We collect here the elastic constant C12, elastic constant C11 and maximum zone-centre phonon frequency without LO shift of 12 crystals of space group P6_3/mmc. PET-OMAD-S calculations in UPET provide every value.

\begin{tabular}{lrrr}
\hline
crystal & C12 (GPa) & C11 (GPa) & max. phonon at Γ, no LO shift (cm⁻¹) \\
\hline
GaInSe3 & 68.67 & 81.6 & 260 \\
GaInS3 & 79.15 & 104.5 & 366 \\
Mg3Pt2 & 65.08 & 92.8 & 276 \\
Na3Sb & 13.85 & 41.8 & 197 \\
K3Sb & 10.70 & 23.9 & 130 \\
GaCN2 & 18.75 & 109.5 & 1938 \\
ScInO3 & 165.06 & 260.8 & 633 \\
SrAgP & 47.90 & 141.1 & 253 \\
KZnAs & 32.25 & 100.6 & 242 \\
Li3Sb & 15.41 & 73.6 & 424 \\
LaSiGe & 72.06 & 105.8 & 308 \\
Na3P & 20.39 & 48.0 & 231 \\
\hline
\end{tabular}

GaCN2 has the highest maximum zone-centre phonon frequency without LO shift in the table, 1938 cm⁻¹, and K3Sb the lowest, 130 cm⁻¹. As a rule, the crystals with the higher maximum zone-centre phonon frequency without LO shift also show the higher elastic constant C11. Compare Li3Sb with SrAgP: the maximum zone-centre phonon frequency without LO shift of Li3Sb, 424 cm⁻¹, exceeds that of SrAgP, 253 cm⁻¹, yet the elastic constant C11 of Li3Sb, 73.6 GPa, is lower than the 141.1 GPa of SrAgP. The 3 crystals that contain gallium have a mean maximum zone-centre phonon frequency without LO shift of 855 cm⁻¹, the others one of 299 cm⁻¹.